Calculated values: volume per atom and band gap on the k-point mesh of crystals that contain iron

Calculations with PBE+U in VASP 6.6.1 supplied the volume per atom and band gap on the k-point mesh of the 10 crystals that contain iron shown in the table. A gap below 0.1 eV counts as zero. The mean atomic mass is not a calculated result but follows directly from the chemical formula.

| crystal | structure | volume per atom (Å³) | mean atomic mass (u) | gap on the k-point mesh (eV) |
|---|---|---|---|---|
| FeAg4SbO6 | C2/c | 14.8 | 58.76 | 0.2 |
| Fe3CoSb8O16 | C222 | 16.5 | 52.02 | 1.9 |
| Ba2MnFeF8 | P2_1/m | 16.5 | 44.79 | 3.3 |
| Sr3FeRuO7 | I4mm | 13.5 | 44.31 | 0.0 |
| Rb3ZnFe2F9 | P6_3/mmc | 15.7 | 40.30 | 2.8 |
| Fe2Co2Ru2O9 | P-3c1 | 10.5 | 38.38 | 0.0 |
| Na2TaFe3O8 | C2/m | 12.4 | 37.32 | 2.0 |
| TiFeSbO6 | P4_2nm | 11.2 | 35.72 | 1.6 |
| K2Fe3Ge5O14 | P-1 | 13.9 | 34.70 | 1.2 |
| Sc2FeNiO6 | P2_1/c | 10.4 | 30.04 | 0.5 |

Crystals with a larger volume per atom generally have a higher mean atomic mass as well. K2Fe3Ge5O14 has a larger volume per atom than Fe2Co2Ru2O9 (13.9 Å³ against 10.5 Å³), yet its mean atomic mass is lower, at 34.70 u against 38.38 u.